Crystals of three elements: density and volume per atom

This table gives calculated values of the density and volume per atom for 11 crystals of three elements. The calculations were carried out with SevenNet-0+D3(BJ) in SevenNet. The column for mean atomic mass comes from the chemical formula alone and not from the calculations.

```
crystal            density (g/cm³)  mean atomic mass (u)  volume per atom (Å³)
GaInP2 (Pmn2_1)                4.5                  61.6                 22.62
Ba2Cl2O (Cmmm)                 4.3                  72.3                 27.77
LiGaO2 (P4_12_12)              4.0                  27.2                 11.33
GaCuS2 (Amm2)                  4.4                  49.3                 18.62
Mg2ZnCl6 (C2/m)                2.7                  36.3                 22.09
ZrHfSe4 (Pmmn)                 7.0                  97.6                 23.01
CdHg5S6 (Pm)                   7.0                 109.0                 25.93
MnHgSe2 (Cm)                   6.3                 103.4                 27.13
LaAlO3 (I4/mcm)                6.5                  42.8                 10.88
MgSiN2 (I-42d)                 3.2                  20.1                 10.54
MgZn2O3 (P2/m)                 5.8                  33.8                  9.76
```

- In general, the mean atomic mass is higher where the density is higher, with some exceptions.
- Not every pair follows this rule. With 6.5 g/cm³ against 4.3 g/cm³, LaAlO3 has a higher density than Ba2Cl2O, but its mean atomic mass is lower: 42.8 u compared with 72.3 u.
- Ba2Cl2O has heavier atoms than LaAlO3, yet it is less dense. The reason is the volume per atom, which is 27.77 Å³ for Ba2Cl2O against 10.88 Å³ for LaAlO3.
- Grouping the table shows a difference in density: a mean of 3.9 g/cm³ for the 3 crystals that contain magnesium, and 5.5 g/cm³ for the rest.